Table of band gap and ionisation energy for films that contain gallium

Listed here are the band gap and ionisation energy of 9 films that contain gallium. Each value was computed with vdW-DF in SIESTA. The crystal structures used here were relaxed beforehand with PBE.

<table>
<tr><th>crystal</th><th>crystal structure</th><th>film</th><th>band gap (eV)</th><th>ionisation energy (eV)</th></tr>
<tr><td>AlGa4As5(010)</td><td>Cm</td><td>4.1 Å</td><td>1.8</td><td>5.26</td></tr>
<tr><td>Al6Ga4Sb5As5(100)</td><td>–</td><td>8 Å, Sb at the surface</td><td>0.8</td><td>4.55</td></tr>
<tr><td>AlGaO3(100)</td><td>C2/m</td><td>17.7 Å</td><td>3.1</td><td>7.03</td></tr>
<tr><td>Al6Ga4As5P5(100)</td><td>–</td><td>8 Å, P at the surface</td><td>1.4</td><td>5.44</td></tr>
<tr><td>Ga2In3As4P(11-20)</td><td>R3m</td><td>8.4 Å</td><td>1.0</td><td>5.05</td></tr>
<tr><td>AgGaS2(110)</td><td>I-42d</td><td>4.1 Å</td><td>2.6</td><td>6.29</td></tr>
<tr><td>Al3Ga2As5(100)</td><td>–</td><td>8 Å, As at the surface</td><td>1.4</td><td>5.26</td></tr>
<tr><td>GaN(110)</td><td>zinc blende</td><td>4.8 Å</td><td>1.2</td><td>5.60</td></tr>
<tr><td>Ga2SbP(11-20)</td><td>R3m</td><td>6.2 Å</td><td>0.3</td><td>4.87</td></tr>
</table>

At 7.03 eV, the ionisation energy of AlGaO3(100) is the highest here. The ionisation energy of Al6Ga4Sb5As5(100), 4.55 eV, is the lowest. The ionisation energy and the band gap tend to go together. A higher ionisation energy usually comes with a larger band gap. An exception is GaN(110). It has a higher ionisation energy than AlGa4As5(010) (5.60 eV and 5.26 eV), yet a smaller band gap (1.2 eV and 1.8 eV).